The values of density and mean nearest-neighbour distance shown here for 15 crystals that contain chromium come from SevenNet-l3i5 calculations carried out in SevenNet 0.13.0. No calculation is needed for the mean atomic mass, which is fixed by the chemical formula.

```
crystal              density (g/cm³)  mean nearest-neighbour distance (Å)  mean atomic mass (u)
CrMoTeO9 (Amm2)                  4.2                                1.828                 34.96
MnCrO4 (Cmmm)                    4.8                                1.921                 28.49
Cr4FeCoB4 (P4/m)                 6.8                                2.035                 36.60
TiCrCN (R3m)                     5.5                                2.040                 31.47
Cr2FeCoMo2B4 (P2/m)              7.8                                2.079                 45.39
NbCrCN (P3m1)                    7.1                                2.097                 42.73
ZnCr4GeC2 (P-6m2)                6.9                                2.135                 46.25
Cr2GaC (P6_3/mmc)                6.9                                2.139                 46.43
Na2CrO2 (Immm)                   3.1                                2.155                 25.99
Cr2B (I4/mcm)                    6.7                                2.177                 38.27
Ta2Nb2CrN5 (P-6m2)              10.4                                2.202                 66.97
CrP (Pnma)                       5.7                                2.304                 41.48
Cr3Rh (Pm-3n)                    8.6                                2.386                 64.72
VCr (CsCl type)                  6.9                                2.528                 51.47
Cr2Se3 (R-3)                     5.5                                2.528                 68.18
```

A larger mean nearest-neighbour distance tends to go with a higher mean atomic mass, although not in every case. One exception is Na2CrO2 against Cr4FeCoB4: Na2CrO2 has the larger mean nearest-neighbour distance (2.155 Å against 2.035 Å), yet its mean atomic mass is lower, at 25.99 u compared with 36.60 u.